Table of mean nearest-neighbour distance and elastic constant C11 for crystals that contain gold

This table collects calculated mean nearest-neighbour distance and elastic constant C11 for 10 crystals that contain gold. The method throughout is PET-OMAD-S, and the program is UPET 0.3.1.

```
crystal,mean nearest-neighbour distance (Å),C11 (GPa)
Na2AuSn (F-43m),3.00,56
In2Ag3Au3 (P-6m2),2.91,136
YZnAu (I4mm),2.89,101
GaAu3 (Cu3Au type),2.87,139
Cd2AgAu (Heusler),2.87,102
In2Au (antifluorite),2.83,85
HfZnAu2 (Heusler),2.81,162
Ag3Au (Fm-3m),2.79,115
CuAu2Sn3 (R-3c),2.68,111
Zn2InAuSe4 (I-42m),2.49,76
```

Knowing the elastic constant C11 of a crystal here tells one little about its mean nearest-neighbour distance. The highest elastic constant C11 in the table belongs to HfZnAu2 (162 GPa). The lowest elastic constant C11 belongs to Na2AuSn (56 GPa).